Band gaps calculated for crystals of space group P6_3mc

The following table contains band gaps for 10 crystals of space group P6_3mc. The values were calculated with GPAW at the GLLB-SC level. Prior to these calculations, all structures were relaxed using PBE+D3(BJ). The mean atomic mass given in the table is derived from the formula, not from the calculations.

```
crystal  mean atomic mass (u)  band gap (eV)
HfS2                       81            2.0
GaS                        51            2.6
GaInSe2                    86            1.0
GaTe                       99            0.3
GaSe                       74            1.5
MoTeSe                    101            0.9
WSeS                       98            1.3
SnS2                       61            2.1
WTeS                      114            0.8
PtS2                       86            0.9
```

The band gap ranges from 0.3 eV for GaTe to 2.6 eV for GaS. Where the mean atomic mass is higher, the band gap is, as a rule, smaller.

An exception is formed by WSeS and PtS2: the mean atomic mass of WSeS (98 u) is higher than that of PtS2 (86 u), yet its band gap (1.3 eV) is larger than that of PtS2 (0.9 eV). The series GaS 2.6 eV, GaSe 1.5 eV, GaTe 0.3 eV differs only in one element, taken successively further down its group. The band gap decreases at every step. A mean band gap of 0.7 eV is found for the 3 crystals that contain tellurium, compared with 1.6 eV for the remainder.